The table covers 16 crystals that contain platinum. Its columns give the volume per atom and net spin moment per atom, computed with PBE+U in VASP. Mean atomic mass comes from the chemical formula alone. No calculation was needed for it.

```
crystal        structure  volume per atom (Å³)  net moment per atom (μB)  mean atomic mass (u)
Cr7PtO12             R-3                  10.1                       1.0                  37.6
Cr2PtO4             Imma                  11.6                       1.0                  51.9
Fe2PtO4             Imma                  12.0                       0.0                  53.0
FePtF4            I4/mcm                  12.6                       0.0                  54.5
Co6PtGe2O9          R-3m                  13.2                       0.0                  46.6
NaVPtF6           P4_2nm                  14.0                       0.0                  42.6
MnPtBiO5             P-1                  14.2                       0.4                  67.4
MnAgPtF6              Cc                  14.6                       0.0                  52.4
Fe6PtO8             C2/m                  14.7                       0.0                  43.9
RbNiPtF5            Imma                  16.0                       0.0                  54.3
La3Eu4Ni12Pt4      I-42m                  17.9                       1.2                 109.1
Gd2Ga10Pt3        P4/mbm                  18.3                       0.0                 106.5
Gd3Ga8Pt3           Immm                  18.8                       1.5                 115.3
Eu2GaPt9            Cmmm                  18.9                       0.0                 177.4
EuPt5Bi              R-3                  19.8                       1.0                 190.9
GdPtSn3            Pm-3m                  23.9                       1.5                 141.7
```

The volume per atom ranges from 10.1 Å³ for Cr7PtO12 to 23.9 Å³ for GdPtSn3. Compare the volume per atom with the mean atomic mass. In most cases the crystal whose volume per atom is larger also has the higher mean atomic mass. Compare Fe6PtO8 and FePtF4. Fe6PtO8 has the larger volume per atom, 14.7 Å³ against 12.6 Å³. But its mean atomic mass, 43.9 u, is lower than the 54.5 u of FePtF4. Another counter-example is NaVPtF6 compared with Cr2PtO4. The larger volume per atom belongs to NaVPtF6, with 14.0 Å³ against 11.6 Å³. Even so, NaVPtF6 has a mean atomic mass of 42.6 u, which is lower than the 51.9 u of Cr2PtO4. The mean volume per atom is 20.3 Å³ for the 3 crystals that contain gadolinium, and 14.6 Å³ for the rest.